**Poisson's ratio, elastic constant C33, elastic constant C44 and maximum zone-centre phonon frequency without LO shift of crystals of space group I-42d**

Calculations with PET-OMAD-S, carried out in UPET, yielded the Poisson's ratio, elastic constant C33, elastic constant C44 and maximum zone-centre phonon frequency without LO shift of the 9 crystals of space group I-42d shown in the table.

| crystal | Poisson's ratio | C33 (GPa) | C44 (GPa) | max. phonon at Γ, no LO shift (cm⁻¹) |
|---|---|---|---|---|
| LiAlS2 | 0.297 | 64.2 | 33 | 429.55 |
| ZnSnSb2 | 0.298 | 64.3 | 27 | 203.24 |
| MgSiAs2 | 0.327 | 64.3 | 38 | 384.91 |
| GaAlSb2 | 0.256 | 73.6 | 37 | 314.56 |
| AgGaS2 | 0.365 | 80.5 | 24 | 348.86 |
| Ga2SbP | 0.255 | 95.3 | 50 | 348.82 |
| Be2TeSe | 0.236 | 108.1 | 55 | 566.14 |
| ZnSiAs2 | 0.245 | 108.5 | 58 | 388.24 |
| CuGeP2 | 0.397 | 111.0 | 28 | 360.75 |

A general tendency is observed for the Poisson's ratio to fall as the elastic constant C44 rises. The tendency is not followed by MgSiAs2 and LiAlS2. Although the elastic constant C44 of MgSiAs2 is higher (38 GPa against 33 GPa), its Poisson's ratio is higher than that of LiAlS2 (0.327 against 0.297). The highest Poisson's ratio in the table is found for CuGeP2 (0.397), the lowest for Be2TeSe (0.236).